# Calculated band gaps for crystals of four elements

We calculate the band gaps of 14 crystals of four elements with GLLB-SC, running GPAW, and collect the results in this table. The calculations start from structures already relaxed with PBE. The mean atomic mass column needs only the formula of each crystal, not a calculation. Some of these crystals exist only on paper, and the calculations do not show whether all of them can be made.

```
crystal             mean atomic mass (u)  band gap (eV)
Zn2Cd2TeSe3 (Pmm2)                  90.0            1.0
SrSc2SnO6 (R32)                     39.2            3.2
K6TaNbSe16 (C2)                     73.8            1.4
Sr2ZrTiO6 (I4/m)                    41.0            4.9
ZrHfTi2O8 (I-4)                     41.1            5.5
ScAl2GaN4 (Cm)                      28.1            4.8
ZrHfTi2O8 (P-1)                     41.1            4.2
MgCd3SeS3 (P3m1)                    67.1            2.7
Mg2Zn2SeS3 (Pm)                     44.3            3.5
BaSrTi2O6 (Pmm2)                    41.7            3.8
Zn3CdHg2Se6 (Cm)                    98.6            0.6
Li3AgBrCl3 (I4mm)                   39.4            4.3
SrTi2PbO6 (P4/mmm)                  48.7            3.7
ZrTiPb2O6 (I4mm)                    64.9            4.1
```

The band gap ranges from 0.6 eV for Zn3CdHg2Se6 to 5.5 eV for ZrHfTi2O8 (I-4). In most cases, a crystal whose mean atomic mass is higher has a smaller band gap. ZrTiPb2O6 and SrSc2SnO6 run against this tendency: ZrTiPb2O6 has the higher mean atomic mass (64.9 u against 39.2 u), yet its band gap is larger (4.1 eV against 3.2 eV).